Calculated maximum atomic spin moment and mean nearest-neighbour distance of crystals that contain arsenic

The maximum atomic spin moment and mean nearest-neighbour distance given here for 9 crystals that contain arsenic were obtained by calculation, with PBEsol as the method and VASP as the code.

| crystal | structure | max. spin moment of an atom (μB) | mean nearest-neighbour distance (Å) |
|---|---|---|---|
| NaMnAs | P4/nmm | 3.3 | 2.6641 |
| FeAs | rock salt | 2.1 | 2.4390 |
| CuAs2O4 | P4_2/mbc | 0.6 | 1.8283 |
| CrW2As2C | Amm2 | 0.6 | 2.3144 |
| CrNiAs2 | P-3m1 | 1.9 | 2.4151 |
| CeMnAsO | P4/nmm | 1.8 | 2.3415 |
| MnFeAs | P-62m | 3.0 | 2.3855 |
| Cs4MnAs2Cl12 | R-3m | 4.3 | 2.6446 |
| CaMn2As2 | P-3m1 | 2.2 | 2.4735 |

The two properties tend to move together: where the maximum atomic spin moment is larger, the mean nearest-neighbour distance is usually larger too. Not every pair fits the tendency. The maximum atomic spin moment of MnFeAs (3.0 μB) is larger than that of FeAs (2.1 μB), but the mean nearest-neighbour distance of MnFeAs, 2.3855 Å, is smaller than the 2.4390 Å found for FeAs. Among all entries, NaMnAs shows the largest mean nearest-neighbour distance and CuAs2O4 the smallest mean nearest-neighbour distance, with values of 2.6641 Å and 1.8283 Å respectively.